Band gap and surface energy of films with (11-20) faces that contain arsenic

Unnamed-code calculations at the PBEsol level supplied the band gap and surface energy of the 10 films with (11-20) faces that contain arsenic collected here.

```
crystal            crystal structure    film  band gap (eV)  surface energy (J/m²)
SrMg2As2(11-20)                P-3m1  13.2 Å          1.212                  0.853
Al2InAsP2(11-20)                P3m1   8.0 Å          1.268                  0.775
Al2Ga3As5(11-20)                 R3m   8.0 Å          0.948                  0.726
Ga2AsP(11-20)                   P3m1   7.8 Å          1.485                  0.664
Al4Sb3As(11-20)                  R3m   8.5 Å          0.728                  0.609
ZnAl4As4Se(11-20)                R3m   4.0 Å          1.901                  0.606
Al3InBAs5(11-20)                 R3m   7.9 Å          0.891                  0.536
In3AsPN(11-20)                  P3m1   8.0 Å          0.649                  0.433
Ga2InSb2As(11-20)               P3m1   8.6 Å          0.663                  0.430
Cs4CdAsP(11-20)                  R3m  15.5 Å          0.479                  0.222
```

Across the table, surface energies run from 0.222 J/m² for Cs4CdAsP(11-20) to 0.853 J/m² for SrMg2As2(11-20). A larger band gap generally goes with a higher surface energy here, although individual crystals may not follow it. One pair that goes against it is ZnAl4As4Se(11-20) and SrMg2As2(11-20). Although ZnAl4As4Se(11-20) has the larger band gap, 1.901 eV compared with 1.212 eV, its surface energy of 0.606 J/m² is lower than the 0.853 J/m² of SrMg2As2(11-20).